Crystals that contain gallium compared by volume per atom and density of states at the Fermi level

Below are the volume per atom and density of states at the Fermi level of 7 crystals that contain gallium. The values are results of LDA calculations carried out with VASP 6.6.1.

| crystal | structure | volume per atom (Å³) | DOS at the Fermi level (states/eV per atom) |
|---|---|---|---|
| GaAuSb | P4/nmm | 22.67 | 0.514 |
| Ga2NiRu | P4/mmm | 12.35 | 0.351 |
| Ga2IrRu | P4/mmm | 13.27 | 0.346 |
| Ga2PtRu | P4/mmm | 13.64 | 0.265 |
| AlGa2AsP4 | P-4m2 | 20.84 | 0.194 |
| AlGa2Sb4As | P-4m2 | 29.41 | 0.149 |
| Ga2CO | P3m1 | 11.98 | 0.141 |

The density of states at the Fermi level is highest for GaAuSb (0.514 states/eV per atom) and lowest for Ga2CO (0.141 states/eV per atom). The values show no clear connection between volume per atom and density of states at the Fermi level.

Volumes calculated with LDA are usually slightly smaller than measured ones, which makes the densities slightly too high.